The table lists the calculated distance to the site's neighbours and density of states near the Fermi level of 10 point defects in crystals that contain oxygen, obtained with r2SCAN in VASP 6.6.1.

| crystal | crystal structure | defect | mean distance to neighbours (Å) | DOS within 0.4 eV of the Fermi level (states/eV per atom) |
|---|---|---|---|---|
| CdO | rock salt | 3.7% As | 2.57 | 0.1 |
| Ba2FeWO6 | Fm-3m | Ga-doped, cell of 40 atoms | 2.04 | 0.1 |
| FeCo2O4 | Imma | 12.5% Mn | 2.00 | 0.2 |
| V2AlO4 | Imma | Ti-doped, cell of 28 atoms | 2.04 | 0.2 |
| Sr2TiTaO6 | P4/mmm | 12.5% Bi | 2.82 | 0.3 |
| SrCu2O3 | Cmmm | 16.7% F | 2.11 | 0.3 |
| VO2 | P4_2/mnm | 12.5% W | 1.92 | 0.3 |
| InAuO2 | R-3m | 25% N | 2.14 | 0.5 |
| Ir3RuO8 | Cmmm | In-doped, cell of 24 atoms | 2.10 | 0.5 |
| RuO2 | rutile | 6.25% N | 1.89 | 0.6 |

For these crystals, density of states near the Fermi level and distance to the site's neighbours are not clearly related. Sr2TiTaO6 with 12.5% Bi has the largest distance to the site's neighbours in the table (2.82 Å), and RuO2 with 6.25% N has the smallest distance to the site's neighbours (1.89 Å).